## Crystals of space group Cmc2_1 that contain sulfur: computed volume per atom and density

Using UPET at the PET-OMat-S level, we obtain the volume per atom and density of 14 crystals of space group Cmc2_1 that contain sulfur, listed in the table. Unlike the other columns, the mean atomic mass results from the formula alone.

```
crystal    volume per atom (Å³)  density (g/cm³)  mean atomic mass (u)
K2S3                       28.4            2.036                 34.88
Rb2S3                      32.1            2.760                 53.42
Mg3Se2S                    25.6            2.845                 43.82
Mg2CdS3                    24.1            2.958                 42.87
Cs2S3                      37.0            3.252                 72.40
MgZn2S3                    21.1            3.288                 41.87
Cu2SiS3                    17.8            3.905                 41.89
MgZn2Se2S                  23.5            4.066                 57.51
Zn2CdS3                    22.0            4.267                 56.56
ZnCd2S3                    24.0            4.456                 64.40
NiS                        15.8            4.763                 45.38
Zn3SO2                     14.6            4.934                 43.37
Cd2HgS3                    26.4            5.458                 86.93
MoCS                       11.8            6.544                 46.67
```

Sorting by volume per atom, we find that the density mostly falls as the volume per atom rises. A case that does not fit is the comparison of Cd2HgS3 (volume per atom 26.4 Å³, density 5.458 g/cm³) with MgZn2S3 (volume per atom 21.1 Å³, density 3.288 g/cm³), where the larger volume per atom is accompanied by a higher density. Density is mean atomic mass over volume per atom. For Cd2HgS3 the volume per atom is larger than for MgZn2S3, but the mean atomic mass is also larger, 86.93 u against 41.87 u. This heavier mass makes Cd2HgS3 the denser crystal. ZnCd2S3 and Cu2SiS3 also depart from the tendency. ZnCd2S3 has the larger volume per atom of the two, at 24.0 Å³ against 17.8 Å³, yet its density of 4.456 g/cm³ is higher than the 3.905 g/cm³ of Cu2SiS3. We find ZnCd2S3 denser than Cu2SiS3 despite its larger volume per atom. This follows from the mean atomic mass: 64.40 u for ZnCd2S3 and 41.89 u for Cu2SiS3. Because density is this mass divided by the volume per atom, the heavier atoms decide the outcome.